## Density of states near the Fermi level, density and mean nearest-neighbour distance of crystals that contain cobalt

For 18 crystals that contain cobalt, the table gives the density of states near the Fermi level, density and mean nearest-neighbour distance. These are calculated values, obtained with LDA in SIESTA 5.4.2. The mean atomic mass is not a result of the calculations. It follows directly from the formula of each crystal.

```
crystal       structure  mean atomic mass (u)  DOS within 0.2 eV of the Fermi level (states/eV per atom)  density (g/cm³)  mean nearest-neighbour distance (Å)
ZrTi2CoSi4         Pmm2                 44.78                                                       0.56             5.22                               2.4296
V2CoSe4            C2/m                 68.10                                                       0.74             7.12                               2.3893
CoPtO2             R-3m                 71.50                                                       0.18            12.07                               1.8979
ZnCoTe2             R3m                 94.88                                                       0.79             6.64                               2.4609
TiCo2       cubic Laves                 55.24                                                       1.31             8.06                               2.4260
LiCo2Ge         Heusler                 49.36                                                       0.67             7.94                               2.3760
FeCoPtRh           Pmmm                103.19                                                       1.18            13.88                               2.5732
TaCo2Mo            Cmmm                 98.69                                                       0.91            12.89                               2.6006
CoCu2          fluorite                 62.01                                                       1.80             8.15                               2.3093
In2CoNi          P4/mmm                 86.82                                                       0.62            10.03                               2.6499
TaCoNiRu           Pmmm                 99.91                                                       1.02            13.45                               2.5838
MgCd2CoO4          P3m1                 46.51                                                       0.48             5.85                               2.0055
CoAs2              Pnnm                 69.59                                                       0.33             7.72                               2.3116
Co2RhRu            P3m1                 80.46                                                       1.07            11.35                               2.4473
CoO            P4_2/mmc                 37.47                                                       1.10             6.97                               1.8417
LiGa2Co         Heusler                 51.33                                                       0.51             7.24                               2.4827
Co2PdSi6           Immm                 43.64                                                       0.27             5.45                               2.3110
Co3Cu3W2           Amm2                 91.89                                                       0.85            13.26                               2.4530
```

If we compare two crystals, the one with the higher density will in most cases also have the higher mean atomic mass. One exception: CoCu2 has a higher density than ZnCoTe2 (8.15 g/cm³ against 6.64 g/cm³), while its mean atomic mass is lower (62.01 u against 94.88 u). Although the atoms of ZnCoTe2 are heavier, it is the less dense of the two. The reason is that they take up more room: 23.718 Å³ per atom against 12.640 Å³ for CoCu2. The density ranges from 5.22 g/cm³ for ZrTi2CoSi4 up to 13.88 g/cm³ for FeCoPtRh.